The table covers 16 point defects in crystals that contain zinc. For each one it lists the gap between filled and empty levels and defect formation energy, as calculated in Quantum ESPRESSO with PBE.

| crystal | crystal structure | defect | gap between filled and empty levels (eV) | defect formation energy (eV) |
|---|---|---|---|---|
| ZnBeS2 | P3m1 | Be-on-Zn antisite, −3% biaxial strain in the (0001) plane, cell of 36 atoms | 2.9 | -0.9 |
| MgZnO2 | Pmn2_1 | Zn-on-Mg antisite, cell of 32 atoms | 1.8 | 2.4 |
| MgZn3O4 | Amm2 | O vacancy (next to 2 Mg and 2 Zn), cell of 31 atoms | 1.7 | 4.7 |
| Na2ZnS2 | Ibam | S vacancy, cell of 29 atoms | 1.6 | 2.9 |
| ZnS | P6_3mc | S vacancy (site 2 of 2), +2.4% biaxial strain in the (0001) plane, cell of 31 atoms | 1.6 | 3.6 |
| Zn2GeSnO6 | R3 | Sn-on-Ge antisite, cell of 40 atoms | 1.3 | 0.2 |
| MgZnTeSe | P3m1 | Mg-on-Zn antisite, cell of 36 atoms | 0.6 | -1.2 |
| MgZn5O6 | Cm | Zn interstitial, cell of 25 atoms | 0.4 | 3.6 |
| Zn3HgTe4 | P3m1 | Hg-on-Zn antisite (site 1 of 3), cell of 32 atoms | 0.2 | 0.7 |
| Li6ZnO4 | P4_2/nmc | H interstitial, cell of 45 atoms | 0.2 | 2.3 |
| ZnGaTlO4 | R3m | Tl-on-Ga antisite, cell of 28 atoms | 0.2 | 3.6 |
| CdZnS2 | Pm | Zn-on-S antisite (site 5 of 6), cell of 24 atoms | 0.0 | 3.9 |
| Zn2SeS | R3m | H interstitial, cell of 29 atoms | 0.0 | 2.1 |
| ZnO | wurtzite | Li interstitial, cell of 37 atoms | 0.0 | -0.2 |
| ZnCd4Te3S2 | R3m | Cd vacancy (next to 1 S and 3 Te), cell of 29 atoms | 0.0 | 2.2 |
| MgZn2HgS4 | P3m1 | Cu interstitial, cell of 33 atoms | 0.0 | 1.6 |

Of all the crystals listed, the O vacancy in MgZn3O4 has the highest defect formation energy (4.7 eV) and the Mg-on-Zn antisite in MgZnTeSe the lowest (-1.2 eV). Knowing the gap between filled and empty levels of a crystal here tells you little about its defect formation energy. The mean defect formation energy is 0.6 eV for the 3 crystals that contain tellurium and 2.3 eV for all the others. For the defects, two conventions apply: they are neutral, and their energies are for exchange of atoms with the pure elements.